# Calculated maximum atomic spin moment and gap between filled and empty levels of point defects in crystals that contain nitrogen

The table lists the maximum atomic spin moment and gap between filled and empty levels of 18 point defects in crystals that contain nitrogen. All values were calculated with HSE06 in VASP. All structures had been relaxed with PBEsol first. That is a different method from the one used here.

| crystal | crystal structure | defect | max. spin moment of an atom (μB) | gap between filled and empty levels (eV) |
|---|---|---|---|---|
| Hf3N4 | I-43d | 16.7% Mn | 3.07 | 1.013 |
| Li3N | P6/mmm | Li vacancy (6-fold site), cell of 31 atoms | 0.38 | 0.000 |
| Si3N4 | I-43d | 6.25% C | 0.38 | 2.424 |
| Ge3N4 | P6_3/m | In-doped, cell of 28 atoms | 0.24 | 0.000 |
| Si3Ge3N8 | R3 | B-doped, cell of 28 atoms | 0.12 | 0.000 |
| ScGaInN3 | P3m1 | Zn-doped, cell of 24 atoms | 0.20 | 0.000 |
| AlN | rock salt | 3.7% C | 0.24 | 0.000 |
| Si5GeN8 | Pm | In-doped, cell of 28 atoms | 0.29 | 0.000 |
| BN | wurtzite | Zn-doped, cell of 36 atoms | 0.16 | 0.000 |
| GaAl3N4 | P-43m | 25% C | 0.33 | 0.000 |
| Al5InN6 | P3m1 | N vacancy (site 1 of 6), cell of 47 atoms | 0.06 | 0.000 |
| Ge2SiN4 | I-42d | Ge vacancy, cell of 27 atoms | 0.55 | 1.378 |
| MgGeN2 | R3m | N interstitial, cell of 29 atoms | 0.33 | 1.464 |
| Al3InN4 | P3m1 | Al vacancy (site 1 of 3), cell of 31 atoms | 0.52 | 0.105 |
| YAl2InN4 | P3m1 | Y vacancy, +3% biaxial strain in the (0001) plane, cell of 31 atoms | 0.53 | 0.770 |
| Sc3In2N5 | C2/m | N interstitial, cell of 31 atoms | 0.28 | 1.208 |
| MgSiN2 | I-42d | 25% Al | 0.20 | 0.000 |
| ScInN2 | P-3m1 | Sc vacancy (site 1 of 2), cell of 35 atoms | 0.27 | 0.000 |

The maximum atomic spin moment and the gap between filled and empty levels tend to rise together. A larger maximum atomic spin moment mostly goes with a larger gap between filled and empty levels. One exception is the Li vacancy in Li3N. It has a larger maximum atomic spin moment than the N interstitial in Sc3In2N5 (0.38 μB against 0.28 μB), but a smaller gap between filled and empty levels (0.000 eV against 1.208 eV). The maximum atomic spin moment ranges from 0.06 μB for the N vacancy in Al5InN6 to 3.07 μB for Hf3N4 with 16.7% Mn.